Crystals of space group P-4m2: Poisson's ratio, elastic constant C44, elastic constant C11 and minimum optical phonon frequency

The table below lists the Poisson's ratio, elastic constant C44, elastic constant C11 and minimum optical phonon frequency of 8 crystals of space group P-4m2. All values were calculated with r2SCAN+rVV10 in the unnamed plane-wave code.

```
crystal    Poisson's ratio  C44 (GPa)  C11 (GPa)  min. optical phonon at Γ (cm⁻¹)
Ge3Pb                0.260      38.58        101                            45.30
Li2MnCoP2            0.239      37.72        191                           243.21
CdCoSe2              0.293      14.89         64                            61.29
ZnCoSe2              0.239      14.63         80                            75.22
SiGeS4               0.255      12.46        173                            44.50
SiSnS4               0.267      12.21        143                            42.20
SiPbS4               0.282      11.09        128                            30.02
TiSiS4               0.261       9.92        129                            41.31
```

When the crystals are compared in pairs, the one with the higher minimum optical phonon frequency usually also has the higher elastic constant C44. The trend does not hold everywhere. Compared with Ge3Pb, ZnCoSe2 has a higher minimum optical phonon frequency (75.22 cm⁻¹ against 45.30 cm⁻¹), but its elastic constant C44 is lower (14.63 GPa against 38.58 GPa). If Ge3Pb is compared with SiGeS4, almost equal values of minimum optical phonon frequency are found, 45.30 cm⁻¹ and 44.50 cm⁻¹. The elastic constant C44 is clearly different, though: 38.58 GPa and 12.46 GPa. The 3 crystals that contain cobalt have a mean minimum optical phonon frequency of 126.57 cm⁻¹. For the others, a mean of 40.67 cm⁻¹ is found.